For 12 crystals of space group C222, the density of states near the Fermi level and mean nearest-neighbour distance were calculated in VASP with PBEsol, and the table collects the results.

| crystal | DOS within 0.2 eV of the Fermi level (states/eV per atom) | mean nearest-neighbour distance (Å) |
|---|---|---|
| Zr2WGe6 | 0.27 | 2.6688 |
| Zr2TaGe6 | 0.30 | 2.7067 |
| PdPtSn8 | 0.35 | 2.7869 |
| Ta3Si4As2 | 0.36 | 2.5654 |
| AuPdSn8 | 0.39 | 2.7962 |
| SiGeSn2 | 0.42 | 2.7768 |
| Hf2CoRu3Si4 | 0.45 | 2.4244 |
| In4AuPdSb4 | 0.45 | 2.7902 |
| AuPdBi4Sb4 | 0.54 | 2.8528 |
| Hf2CoNi3Si4 | 0.55 | 2.3557 |
| V2Zn5In | 0.59 | 2.6674 |
| NbAl6W2 | 0.77 | 2.6423 |

The values showed no evident connection between mean nearest-neighbour distance and density of states near the Fermi level.